The table below lists the electron–phonon coupling constant and electron mean free path at 300 K of 9 crystals that contain silver. All values were calculated with r2SCAN in the unnamed plane-wave code.

```
crystal,electron–phonon coupling λ,electron mean free path at 300 K (nm)
SrGa2Ag3 (P6/mmm),0.72,4.73
AgAu3 (P-3m1),0.22,28.75
MgAgSn (half-Heusler),0.32,16.15
InAg2Au (P-3m1),0.42,13.31
In2Ag (P4/mmm),0.49,11.20
Ag3Pd (P6_3/mmc),0.10,53.38
Cu4AgSn (F-43m),0.48,8.89
AlAg (R-3m),0.39,14.35
Ag3Au (P6_3/mmc),0.17,34.29
```

- Crystals with a larger electron–phonon coupling constant generally had a shorter electron mean free path at 300 K.
- An exception to this tendency was In2Ag: its electron–phonon coupling constant was larger than that of Cu4AgSn (0.49 against 0.48), yet its electron mean free path at 300 K was longer (11.20 nm against 8.89 nm).
- The longest electron mean free path at 300 K in the table was found for Ag3Pd (53.38 nm), the shortest for SrGa2Ag3 (4.73 nm).